### Table of minimum optical phonon frequency and maximum zone-centre phonon frequency without LO shift for crystals that contain tellurium

The table lists the minimum optical phonon frequency and maximum zone-centre phonon frequency without LO shift of 20 crystals that contain tellurium, calculated with LDA in GPAW.

```
crystal         structure  min. optical phonon at Γ (cm⁻¹)  max. phonon at Γ, no LO shift (cm⁻¹)
Be4Te3Se            P-4m2                             77.6                                   568
CuBTe2              I-42d                             71.9                                   545
LiInTe2              P3m1                             24.0                                   380
AlCuTe2              P3m1                             34.0                                   359
LiAlTe2              R-3m                             68.0                                   349
MoTeSe              P-6m2                             29.6                                   343
CoTe            NiAs type                            106.2                                   257
GaCuTeSe       I2_12_12_1                             59.2                                   233
LiAgTe       half-Heusler                            129.9                                   220
ZnCdTeSe             Pmm2                             46.6                                   194
ZnCdTeSe             P3m1                             33.4                                   193
ZnCdTeSe              R3m                             35.6                                   190
Cd3HgTe2Se2          Pmm2                             23.4                                   187
ZnHg4Te5             Imm2                             20.7                                   182
Cu3SbTe4            P-43m                             47.3                                   172
CdTe             wurtzite                             28.0                                   151
GeSnTe2                Cm                             39.5                                   151
CdPbTeSe              R3m                             64.5                                   136
GeTe                  R3m                             77.7                                   123
SnPbTe2              R-3m                             33.2                                   112
```

We see no clear trend linking the minimum optical phonon frequency to the maximum zone-centre phonon frequency without LO shift in these data. Similar minimum optical phonon frequencies, 77.6 cm⁻¹ for Be4Te3Se and 77.7 cm⁻¹ for GeTe, go with distinct maximum zone-centre phonon frequencies without LO shift, 568 cm⁻¹ and 123 cm⁻¹. At 568 cm⁻¹, the maximum zone-centre phonon frequency without LO shift of Be4Te3Se is the highest in the set. SnPbTe2 has the lowest, 112 cm⁻¹.